**Mean nearest-neighbour distance and band gap of crystals of space group Cc**

The table lists mean nearest-neighbour distance and band gap for 8 crystals of space group Cc, calculated with PBEsol in VASP.

| crystal | mean nearest-neighbour distance (Å) | band gap (eV) |
|---|---|---|
| TiSiO4 | 1.655 | 4.1 |
| AlGa2P3 | 2.357 | 1.5 |
| SbNO | 1.952 | 1.2 |
| BiSbN2O | 2.111 | 0.5 |
| SnSeS | 2.460 | 1.3 |
| TaNb2P3 | 2.515 | 0.0 |
| LiAgCO3 | 1.554 | 2.1 |
| WSnO5 | 1.879 | 1.5 |

Of all crystals here, TiSiO4 has the largest band gap and TaNb2P3 the smallest. A smaller band gap is mostly found in crystals whose mean nearest-neighbour distance is larger. The trend fails for AlGa2P3 against SbNO. Mean nearest-neighbour distance: 2.357 Å and 1.952 Å. Band gap: 1.5 eV and 1.2 eV. So AlGa2P3 has the larger mean nearest-neighbour distance, yet its band gap is larger.